**Calculated density of states near the Fermi level and maximum atomic spin moment for point defects in crystals that contain copper**

For each of 6 point defects in crystals that contain copper, the density of states near the Fermi level and maximum atomic spin moment were calculated with HSE06, using the unnamed plane-wave code, and are entered in the table.

```
crystal,crystal structure,defect,DOS within 0.4 eV of the Fermi level (states/eV per atom),max. spin moment of an atom (μB)
Cu4O3,I4_1/amd,16.7% N,0.1,0.599
Cu3Sn,P6_3/mmc,8.33% Mn,0.2,4.254
CuRh2Si,Heusler,"Mn-doped, cell of 32 atoms",0.2,4.177
CuAu,P4/mmm,"Co-doped, cell of 32 atoms",0.2,2.534
TiAlCu2,Heusler,12.5% V,0.3,2.484
Cu,fcc,12.5% V,0.3,2.513
```

Plotted against the density of states near the Fermi level, the maximum atomic spin moment would show no clear pattern for these entries.